## Calculated elastic constant C44 and maximum zone-centre phonon frequency without LO shift of crystals that contain nickel

Here we look at 11 crystals that contain nickel. Their elastic constant C44 and maximum zone-centre phonon frequency without LO shift were calculated in SevenNet 0.13.0 with SevenNet-0, and the table below shows the results. The column with the mean atomic mass is derived from the formula and does not come from the calculations.

```
crystal    structure  mean atomic mass (u)  C44 (GPa)  max. phonon at Γ, no LO shift (cm⁻¹)
Fe2NiPt       I4/mmm                 91.37       70.3                                   214
NiMo          P4/mmm                 77.32       78.8                                   219
NiCuSn          P3m1                 80.32       54.2                                   226
Ni2RhMo         P3m1                 79.06       46.0                                   250
Fe3CoNi2      P4/mmm                 57.31       84.5                                   273
CrNi4           I4/m                 57.35      105.9                                   276
Fe2Co3Ni5     P4/mmm                 58.20      107.9                                   281
CrNi2Mo       P4/mmm                 66.33      113.7                                   288
Fe8Ni3Cu       P-3m1                 57.20       24.9                                   293
Ni3PdSi2       P-3m1                 56.44       41.5                                   372
HfVNiSi2       I-4m2                 68.86       51.5                                   500
```

Of all the crystals here, CrNi2Mo has the highest elastic constant C44 (113.7 GPa), while Fe8Ni3Cu has the lowest (24.9 GPa). For this set of crystals, the maximum zone-centre phonon frequency without LO shift neither rises nor falls in any recognisable way with the elastic constant C44.